# Elastic constant C11 and lattice parameter a computed for a set of crystals of the Cu3Au type

Computed values of the elastic constant C11 and lattice parameter a are given for 8 crystals of the Cu3Au type. We used MACE-MPA-0 within MACE 0.3.16.

| crystal | C11 (GPa) | a (Å) |
|---|---|---|
| NaBi3 | 54.02 | 4.9629 |
| LaPb3 | 66.75 | 4.9578 |
| LaGe3 | 104.71 | 4.4513 |
| AgPb3 | 48.06 | 4.8385 |
| LaSn3 | 71.29 | 4.8003 |
| TiRh3 | 330.36 | 3.8628 |
| VFe3 | 86.55 | 3.5427 |
| Ru3W | 507.88 | 3.8782 |

Crystals with a larger lattice parameter a tend to have a lower elastic constant C11. The trend is not strict. Compare Ru3W with VFe3. The lattice parameter a is larger for Ru3W (3.8782 Å against 3.5427 Å). The elastic constant C11 is higher for Ru3W (507.88 GPa against 86.55 GPa). The elastic constant C11 reaches its maximum of 507.88 GPa for Ru3W. Its minimum, 48.06 GPa, belongs to AgPb3.